Gap between filled and empty levels and maximum atomic spin moment for a set of antimony-doped crystals

This table covers 13 antimony-doped crystals. The columns give gap between filled and empty levels and maximum atomic spin moment, calculated with PBEsol using VASP.

```
crystal     crystal structure                             defect  gap between filled and empty levels (eV)  max. spin moment of an atom (μB)
Y2Si2O7                  C2/m         Sb-doped, cell of 33 atoms                                     0.559                             0.212
Si3GeO8                    C2         Sb-doped, cell of 24 atoms                                     0.536                             0.212
LiGaSe2                Pna2_1         Sb-doped, cell of 32 atoms                                     0.484                             0.290
Ga2CdS4                   I-4         Sb-doped, cell of 35 atoms                                     0.270                             0.235
Mg2AlAgTe4              I-42m         Sb-doped, cell of 40 atoms                                     0.084                             0.191
ScInSi2O7                  C2         Sb-doped, cell of 33 atoms                                     0.028                             0.207
Pt3Se5S                     –  Sb-doped, sheet, cell of 36 atoms                                     0.000                             0.071
Ga2S3                      Cc         Sb-doped, cell of 40 atoms                                     0.000                             0.230
TiNi4SiO8               F-43m         Sb-doped, cell of 28 atoms                                     0.000                             1.516
Si2GeN4                    Cc         Sb-doped, cell of 28 atoms                                     0.000                             0.181
MnSe                rock salt         Sb-doped, cell of 28 atoms                                     0.000                             4.086
Si3Ge3N8                 P31c         Sb-doped, cell of 28 atoms                                     0.000                             0.188
BaPbS2                   R-3m         Sb-doped, cell of 28 atoms                                     0.000                             0.186
```

Of all entries, Sb-doped MnSe has the largest maximum atomic spin moment (4.086 μB). Sb-doped Pt3Se5S has the smallest (0.071 μB). The gap between filled and empty levels and the maximum atomic spin moment show no clear relation in this table. For the 3 crystals that contain selenium, the mean maximum atomic spin moment is 1.482 μB. For the rest it is 0.336 μB.